Calculated values of elastic constant C11, band gap and shear modulus for crystals that contain barium

Calculations with PBE in GPAW were made for 8 crystals that contain barium, and the elastic constant C11, band gap and shear modulus obtained from them are listed below.

| crystal | structure | C11 (GPa) | band gap (eV) | shear modulus (GPa) |
|---|---|---|---|---|
| BaSi2 | P6/mmm | 62.93 | 0.0 | 19.18 |
| Ba2TiNbO6 | Fm-3m | 290.57 | 0.0 | 98.41 |
| BaCa2AsP | P4mm | 53.82 | 1.6 | 9.28 |
| BaCeO2F2 | R3m | 123.12 | 1.9 | 30.62 |
| BaS | rock salt | 90.87 | 2.2 | 24.80 |
| Ba2TiSnO6 | Fm-3m | 263.40 | 2.7 | 95.87 |
| Ba2MgWO6 | Fm-3m | 192.38 | 2.9 | 72.89 |
| BaZrO3 | cubic perovskite | 292.25 | 3.1 | 93.86 |

The values of the elastic constant C11 spanned the range between BaCa2AsP, with 53.82 GPa, and BaZrO3, with 292.25 GPa. In most cases, a crystal with a higher elastic constant C11 than another also had a higher shear modulus. One exception was BaZrO3: its elastic constant C11 was higher than that of Ba2TiNbO6 (292.25 GPa against 290.57 GPa), yet its shear modulus, 93.86 GPa, was lower than the 98.41 GPa of Ba2TiNbO6.

As a rule, PBE underestimates band gaps compared with measurement. Not all of these crystals were necessarily possible to make. The calculations did not decide this, and some existed only on paper.